### A table of bulk modulus, Young's modulus and volume per atom for crystals that contain oxygen

For 13 crystals that contain oxygen, the bulk modulus, Young's modulus and volume per atom were calculated with MACE-MPA-0 in MACE, and the table gathers the results.

| crystal | structure | bulk modulus (GPa) | Young's modulus (GPa) | volume per atom (Å³) |
|---|---|---|---|---|
| KZrTiSnO6 | Cm | 44.86 | 47 | 20.983 |
| NbVO4 | Pmma | 94.15 | 54 | 18.712 |
| MgMnCdO3 | P3m1 | 84.24 | 56 | 14.459 |
| La2YScO6 | P-3m1 | 108.04 | 60 | 16.756 |
| AlCuSi2O6 | C2/c | 58.25 | 70 | 14.365 |
| MgZn3Cd4O8 | P1 | 105.86 | 77 | 14.473 |
| MgZn4CoO6 | P3m1 | 128.76 | 111 | 12.337 |
| MgZn2O3 | P6_3mc | 127.64 | 114 | 12.327 |
| BaLi2MgAsPO8 | P3 | 83.65 | 126 | 12.030 |
| ZrWO5 | P1 | 161.33 | 156 | 14.991 |
| Zr4Al2CO | P-31m | 122.57 | 170 | 16.848 |
| Zr4Hf2TiNbO16 | Imm2 | 200.16 | 236 | 12.726 |
| WMo2O9 | P-3m1 | 194.83 | 276 | 14.306 |

A higher Young's modulus generally goes with a higher bulk modulus here, although individual crystals may not follow it. The rule does not hold for every pair. BaLi2MgAsPO8 has a higher Young's modulus than La2YScO6 (126 GPa against 60 GPa), yet a lower bulk modulus (83.65 GPa against 108.04 GPa). At the top stands WMo2O9, whose Young's modulus of 276 GPa is the highest in the table. At the other end lies KZrTiSnO6, at 47 GPa.